### Scandium vacancies: calculated maximum atomic spin moment and gap between filled and empty levels

We calculated the maximum atomic spin moment and gap between filled and empty levels of 6 scandium vacancies with r2SCAN, using VASP, and the results are collected in the following table. Prior to these calculations, the geometries were relaxed with PBE.

```
crystal,crystal structure,defect,max. spin moment of an atom (μB),gap between filled and empty levels (eV)
Sc2MnSe4,spinel,"Sc vacancy, cell of 27 atoms",4.31,0.000
ScAlO3,R3c,"Sc vacancy, cell of 39 atoms",0.51,0.000
Sc2SeC,R3m,"Sc vacancy (7-fold site), cell of 27 atoms",0.83,0.094
ScInO3,R32,"Sc vacancy, cell of 39 atoms",0.51,0.167
ScAl3N4,Pmm2,"Sc vacancy, cell of 31 atoms",0.50,0.608
ScAlN2,P-4m2,"Sc vacancy, cell of 31 atoms",0.47,0.665
```

As a rule, though not without exceptions, crystals whose gap between filled and empty levels is larger have a smaller maximum atomic spin moment. Not all crystals follow this pattern. The gap between filled and empty levels is larger for the Sc vacancy in Sc2SeC (0.094 eV) than for the Sc vacancy in ScAlO3 (0.000 eV), whereas the maximum atomic spin moment of the Sc vacancy in Sc2SeC (0.83 μB) is larger than that of the Sc vacancy in ScAlO3 (0.51 μB).